Using optB88-vdW as implemented in CP2K, we computed the band gap and electron affinity of 12 films that contain oxygen, and the table shows them side by side. All geometries had first been relaxed with PBEsol, a different method from the one used here.

| crystal | crystal structure | film | band gap (eV) | electron affinity (eV) |
|---|---|---|---|---|
| MgCd3O4(010) | Amm2 | 13.0 Å | 0.55 | 5.22 |
| Hf3Se2O4(100) | – | 8 Å, Se at the surface | 0.86 | 4.93 |
| Rh2O3(0001) | R-3c | 6.9 Å | 0.34 | 4.82 |
| AlInO3(10-10) | P6_3/mmc | 11.3 Å | 1.33 | 4.58 |
| HfTeO(11-20) | P3m1 | 5.3 Å | 1.11 | 4.27 |
| Al2O3(010) | Pbcn | 7.2 Å | 2.42 | 4.27 |
| TaAlO4(001) | – | 10 Å, O at the surface | 3.08 | 3.99 |
| NbGaO4(001) | C2/m | 18.9 Å | 3.31 | 3.94 |
| ZrTiO4(100) | Pmn2_1 | 3.9 Å | 4.24 | 3.56 |
| HfO2(100) | – | 8 Å, O at the surface | 4.13 | 3.35 |
| Al2Si2O7(001) | C2/c | 4.4 Å | 3.84 | 2.69 |
| Li2CO3(001) | C2/c | 5.6 Å | 5.12 | 1.32 |

Of all the crystals listed, MgCd3O4(010) has the largest electron affinity (5.22 eV) and Li2CO3(001) the smallest electron affinity (1.32 eV). Where the electron affinity is larger, the band gap is usually smaller. The rule does not hold for every pair. ZrTiO4(100) has a larger electron affinity than Al2Si2O7(001) (3.56 eV against 2.69 eV), yet a larger band gap (4.24 eV against 3.84 eV).